Calculated volume per atom, bulk modulus and formation energy of crystals that contain tantalum

We calculated the volume per atom, bulk modulus and formation energy of 13 crystals that contain tantalum with SevenNet-l3i5 in SevenNet 0.13.0, and the table summarizes the results. Unlike the other columns, the mean atomic mass follows from the chemical formula and needs no calculation.

| crystal | structure | mean atomic mass (u) | volume per atom (Å³) | bulk modulus (GPa) | formation energy (eV/atom) |
|---|---|---|---|---|---|
| Ta3VC4 | Cmmm | 80.2 | 10.80 | 317.49 | -0.572 |
| TaAlFe2 | Heusler | 79.9 | 12.88 | 259.02 | -0.493 |
| Ta2CoRu | P4/mmm | 130.5 | 15.10 | 253.54 | -0.263 |
| TaAlO4 | Cmmm | 45.3 | 10.58 | 212.98 | -2.870 |
| Ta2NbCo3SiGe2 | Amm2 | 89.4 | 14.01 | 205.34 | -0.481 |
| TaNb3O8 | P2/m | 49.0 | 12.26 | 204.31 | -2.460 |
| Ta3Nb | Cmmm | 158.9 | 18.36 | 189.81 | 0.002 |
| TaV3P4 | Cm | 57.2 | 14.27 | 180.58 | -0.825 |
| TaSi2C3 | Imm2 | 45.5 | 11.63 | 175.72 | -0.084 |
| TaNb2In | P2/m | 120.4 | 19.49 | 156.89 | 0.325 |
| Hf3Ta3Sb2 | Pmm2 | 165.2 | 20.19 | 149.86 | -0.186 |
| ScTaSiGe | Pmc2_1 | 81.7 | 17.05 | 149.22 | -0.541 |
| ScTaO4 | Pmn2_1 | 48.3 | 19.91 | 108.34 | -3.120 |

The volume per atom and the bulk modulus tend to move in opposite directions here: a larger volume per atom usually comes with a lower bulk modulus. Compare Ta2CoRu with TaSi2C3. Although Ta2CoRu has the larger volume per atom (15.10 Å³ versus 11.63 Å³), its bulk modulus of 253.54 GPa is higher than the 175.72 GPa of TaSi2C3. The bulk modulus ranges from 108.34 GPa for ScTaO4 to 317.49 GPa for Ta3VC4.